For 13 crystals of three elements, the densities of states near the Fermi level were calculated with mTASK, using VASP. The table collects the results. The geometries are those obtained by relaxing each crystal with r2SCAN. No calculation enters the mean atomic mass, which is fixed by the formula of each crystal.

```
crystal   structure  mean atomic mass (u)  DOS within 0.2 eV of the Fermi level (states/eV per atom)
ZrNb3N4        Pmm2                  53.2                                                       0.34
Mg2PtSn    P6_3/mmc                  90.6                                                       0.15
CdPbP2        P-4m2                  95.4                                                       0.03
La3SnO        Pm-3m                 110.3                                                       0.85
CoPtH6          R-3                  32.5                                                       0.41
SrBi2Se6      P-31m                 108.8                                                       0.44
Zr2RuN3       P-3m1                  54.3                                                       0.33
La3ZrO        Pm-3m                 104.8                                                       0.79
In5Sb4As        R3m                 113.6                                                       0.02
Zr2WN3        P-3m1                  68.1                                                       0.42
NbAl3Mo4     P4/mmm                  69.7                                                       0.51
Zr2NbN3       P-3m1                  52.9                                                       0.32
Nb3MoN4        Pmm2                  53.8                                                       0.22
```

The highest density of states near the Fermi level belongs to La3SnO (0.85 states/eV per atom), the lowest density of states near the Fermi level to In5Sb4As (0.02 states/eV per atom). Knowing the mean atomic mass of a crystal here says little about its density of states near the Fermi level. The mean atomic mass hardly separates La3SnO from SrBi2Se6 (110.3 u against 108.8 u). Their densities of states near the Fermi level, 0.85 states/eV per atom and 0.44 states/eV per atom, differ clearly.